Computed maximum shift of a host atom and defect formation energy of point defects in crystals that contain indium

Calculated with PET-MAD-S 1.6 in UPET 0.3.1, the maximum shift of a host atom and defect formation energy of 14 point defects in crystals that contain indium are collected in the table below.

```
crystal      crystal structure                                                       defect  max. shift of a host atom (Å)  defect formation energy (eV)
YSc6InN8                  Cmmm            In-on-Sc antisite (site 2 of 3), cell of 32 atoms                           0.05                         4.511
Ta6In5                P6_3/mmc                  In vacancy (next to 8 Ta), cell of 43 atoms                           0.43                         2.817
AlInSbN                   P3m1                                 Al vacancy, cell of 35 atoms                           0.45                         1.882
InCu7O4                   C2/m                   Cu vacancy (site 3 of 4), cell of 23 atoms                           0.08                         0.355
InSb               zinc blende                             H interstitial, cell of 33 atoms                           0.46                         1.012
Al2Ga9InN12                 Cm                    N vacancy (site 1 of 8), cell of 23 atoms                           0.27                         2.740
AlIn2P3                  P-3m1          P vacancy (next to 3 Al and 3 In), cell of 23 atoms                           0.22                         0.191
Ga2In2As3P                Pmm2                           In-on-P antisite, cell of 32 atoms                           0.25                         2.391
KGa2In2                 I4/mmm                           K-on-In antisite, cell of 25 atoms                           0.30                         1.150
AlIn5Pt3                  P3m1                   In vacancy (site 2 of 5), cell of 35 atoms                           0.19                         1.690
Ga2InSb2As                P3m1                  Sb vacancy (next to 4 Ga), cell of 23 atoms                           0.82                         3.321
GaInAs2                   Amm2            Ga-on-In antisite (site 3 of 3), cell of 32 atoms                           0.14                        -0.086
InBSbN                     R3m                          Sb-on-In antisite, cell of 28 atoms                           0.21                         2.227
InSbTe3                      –  Te vacancy (next to 2 In and 1 Sb), sheet, cell of 19 atoms                           0.28                         1.188
```

Of all entries, the Sb vacancy in Ga2InSb2As has the largest maximum shift of a host atom, at 0.82 Å, and the In-on-Sc antisite in YSc6InN8 the smallest, at 0.05 Å. In these data, maximum shift of a host atom and defect formation energy do not appear to be related in any clear way.